## Table: shear modulus, elastic constant C11 and mean nearest-neighbour distance for crystals of space group P-4m2

The table lists 12 crystals of space group P-4m2. For each, the shear modulus, elastic constant C11 and mean nearest-neighbour distance come from PET-OMat-S calculations run in UPET.

```
crystal      shear modulus (GPa)  C11 (GPa)  mean nearest-neighbour distance (Å)
Li2VTe2                        9      40.43                                 2.77
Cu7Ag2Pd3                     45     166.54                                 2.64
Ca2Sn2Pb3Sb                   13      52.14                                 3.43
ZnBeS2                        45     146.68                                 2.19
Cd2Co3Ni3C2                   72     317.07                                 2.08
CdCo3O4                       26     174.57                                 2.03
Mn3Co3Ni2N2                   79     270.67                                 2.01
Ti3NbCo8                      99     325.13                                 2.48
AlPtW6                       101     480.42                                 2.57
Mn3Co3Si2                     80     194.48                                 2.49
Y3V3Tl2C2                     54     170.60                                 2.40
Hf8N5                         96     361.45                                 2.22
```

AlPtW6 has the highest shear modulus in the table (101 GPa). The lowest shear modulus belongs to Li2VTe2 (9 GPa). On the whole, the elastic constant C11 is higher where the shear modulus is higher. Not every pair follows the tendency. Mn3Co3Si2 has a higher shear modulus than Cd2Co3Ni3C2 (80 GPa against 72 GPa), yet its elastic constant C11 of 194.48 GPa is lower than the 317.07 GPa of Cd2Co3Ni3C2. Whether each of these crystals can actually be made is not something these calculations show. Some are known only on paper.